Using TPSS in VASP 6.6.1, we calculated the band gaps of 6 crystals of space group P-3m1, and the results are collected in the table below. Before any of these values were calculated, the structures were relaxed using PBEsol. The mean atomic mass is given by the formula of each crystal, not by the calculations.

| crystal | band gap (eV) | mean atomic mass (u) |
|---|---|---|
| CaZn2Sb2 | 0.00 | 83 |
| CaZn2As2 | 0.61 | 64 |
| W2MoO9 | 0.38 | 51 |
| CaZn2P2 | 0.85 | 47 |
| CaZn2N2 | 0.73 | 40 |
| Sc2GaN3 | 0.81 | 34 |

Where the band gap is larger, the mean atomic mass is usually lower. The trend is not without exceptions. The band gap of CaZn2As2 is larger than that of W2MoO9, 0.61 eV compared with 0.38 eV, but the mean atomic mass of CaZn2As2 is higher: 64 u against 51 u. Down the group, in CaZn2N2 0.73 eV, CaZn2P2 0.85 eV, CaZn2As2 0.61 eV, CaZn2Sb2 0.00 eV, the band gap rises and falls rather than following a steady course. The band gap spans the range from 0.00 eV for CaZn2Sb2 to 0.85 eV for CaZn2P2.